For 10 crystals of space group I-4, the table gives the mean nearest-neighbour distance and density as obtained from PET-OMAD-S calculations carried out with UPET 0.3.1. No calculation enters the mean atomic mass. It follows from the formula of each crystal.

```
crystal,mean nearest-neighbour distance (Å),density (g/cm³),mean atomic mass (u)
LaYV2O8,1.836,5.06,38
YAlGa2N4,1.968,5.15,39
ZnCu2SiS4,2.204,4.12,44
NaLaHfSnO6,2.151,7.05,56
ZrSnS4,2.407,3.31,56
TaWSi2C4,1.938,8.22,59
GaIn2BAs4,2.283,5.66,76
AlGaHgTe4,2.661,6.09,115
AlInHgTe4,2.690,6.18,122
AlTlHgTe4,2.702,6.77,135
```

Crystals with a higher mean atomic mass tend to have a larger mean nearest-neighbour distance as well, although the trend is not without exceptions. An exception is found in TaWSi2C4 and ZnCu2SiS4, where the crystal with the higher mean atomic mass, TaWSi2C4 (59 u against 44 u), has the smaller mean nearest-neighbour distance, 1.938 Å against 2.204 Å. Of the crystals listed, AlTlHgTe4 has the largest mean nearest-neighbour distance, 2.702 Å, and LaYV2O8 the smallest, 1.836 Å.